Mean nearest-neighbour distance, formation energy and density calculated for crystals of space group Pm

We calculated the mean nearest-neighbour distance, formation energy and density of 15 crystals of space group Pm with PET-OMat-S, using UPET 0.3.1, and collect the results in the table below.

| crystal | mean nearest-neighbour distance (Å) | formation energy (eV/atom) | density (g/cm³) |
|---|---|---|---|
| Cs3KAg2Bi2 | 3.3503 | -0.32 | 5.0 |
| Cs7K5In2As6 | 3.1691 | -0.39 | 3.6 |
| Zr3TiAl3Ga | 2.8982 | -0.44 | 5.3 |
| Zr3TiZnAl3 | 2.8917 | -0.37 | 5.3 |
| Cd3Pt3SnSb | 2.7315 | -0.27 | 11.4 |
| NiCu2Ag3Sn2 | 2.7258 | 0.04 | 9.3 |
| GaIn5As6 | 2.6164 | -0.24 | 5.3 |
| AlInAsP | 2.4682 | -0.38 | 4.1 |
| CoNi5Cu2 | 2.4648 | 0.03 | 9.0 |
| Zn4TeSe2S | 2.4474 | -0.64 | 5.0 |
| AlGa3As3P | 2.4396 | -0.39 | 4.4 |
| ZrTi2CoSi4 | 2.4313 | -0.57 | 4.9 |
| MgZn3SeS3 | 2.3909 | -0.93 | 3.8 |
| Ge5Sn2C5 | 1.9703 | 0.69 | 5.7 |
| GaAl3N4 | 1.9077 | -1.23 | 3.9 |

Of all entries, the formation energy is highest for Ge5Sn2C5, at 0.69 eV/atom, and lowest for GaAl3N4, at -1.23 eV/atom. A higher formation energy is, for most of the crystals, accompanied by a higher density. This trend is not without exceptions. Cs7K5In2As6 has a higher formation energy than Zn4TeSe2S (-0.39 eV/atom against -0.64 eV/atom), yet its density is lower (3.6 g/cm³ against 5.0 g/cm³).